The table lists the defect formation energy and maximum gap near the Fermi level of 18 nitrogen vacancies. I calculated all values with PBEsol in GPAW 26.7.0.

| crystal | crystal structure | defect | defect formation energy (eV) | max. gap near the Fermi level (eV) |
|---|---|---|---|---|
| AlIn5N6 | R3 | N vacancy (site 4 of 4), cell of 23 atoms | 1.447 | 0.84 |
| Ge5SnN8 | Pm | N vacancy (site 7 of 8), cell of 27 atoms | 2.289 | 0.34 |
| Y2Sc2InN5 | C2/m | N vacancy (next to 2 Sc and 4 Y), cell of 29 atoms | 3.795 | 0.77 |
| V3Al3N8 | Pm | N vacancy (site 5 of 8), cell of 27 atoms | 2.524 | 0.56 |
| Si3Ge2SnN8 | C2 | N vacancy (site 1 of 4), cell of 27 atoms | 3.897 | 0.96 |
| AlBN2 | P3m1 | N vacancy (next to 1 Al and 3 B), cell of 35 atoms | 4.755 | 2.04 |
| Si3Ge3N8 | R-3m | N vacancy (next to 3 Ge and 1 Si), cell of 27 atoms | 3.622 | 1.08 |
| ScAlInN3 | P3m1 | N vacancy (next to 3 Al and 3 Sc), cell of 23 atoms | 4.211 | 0.69 |
| AlIn3PN3 | Pm | N vacancy (site 1 of 3), cell of 31 atoms | 1.787 | 0.28 |
| Y2AlN3 | R3 | N vacancy (next to 1 Al and 3 Y), cell of 23 atoms | 4.038 | 0.84 |
| MgGeN2 | R3m | N vacancy (next to 3 Ge and 1 Mg), cell of 27 atoms | 2.635 | 0.68 |
| ZnSnN2 | R3m | N vacancy (next to 1 Sn and 3 Zn), cell of 27 atoms | 0.015 | 0.41 |
| AlN | rock salt | N vacancy, +0.8% biaxial strain in the (111) plane, cell of 31 atoms | 6.325 | 3.08 |
| YSc3In2N6 | Amm2 | N vacancy (next to 1 In and 5 Sc), cell of 23 atoms | 3.208 | 0.72 |
| Sn3N4 | P6_3/m | N vacancy (site 1 of 2), cell of 27 atoms | 1.565 | 0.73 |
| ScAl5N6 | Cm | N vacancy (site 2 of 6), cell of 35 atoms | 4.295 | 1.11 |
| SiGe5N8 | R-3m | N vacancy (next to 3 Ge and 1 Si), cell of 27 atoms | 2.570 | 0.99 |
| YSc3InN5 | Cm | N vacancy (next to 2 In and 4 Sc), cell of 29 atoms | 2.284 | 0.37 |

In this set, the N vacancy in AlN has the largest maximum gap near the Fermi level and the N vacancy in AlIn3PN3 the smallest maximum gap near the Fermi level, with values of 3.08 eV and 0.28 eV. Where the maximum gap near the Fermi level is larger, the defect formation energy is mostly higher too. Against this trend, the N vacancy in SiGe5N8 has a defect formation energy of 2.570 eV, which is lower than the 4.211 eV of the N vacancy in ScAlInN3, although its maximum gap near the Fermi level of 0.99 eV is larger than the 0.69 eV of the N vacancy in ScAlInN3. I found a further exception in the N vacancy in AlIn5N6 and the N vacancy in MgGeN2. The maximum gap near the Fermi level of the N vacancy in AlIn5N6 is larger (0.84 eV versus 0.68 eV for the N vacancy in MgGeN2), but its defect formation energy is lower than that of the N vacancy in MgGeN2 (1.447 eV versus 2.635 eV).

All defects here are neutral. Their energies refer to atoms exchanged with the pure elements.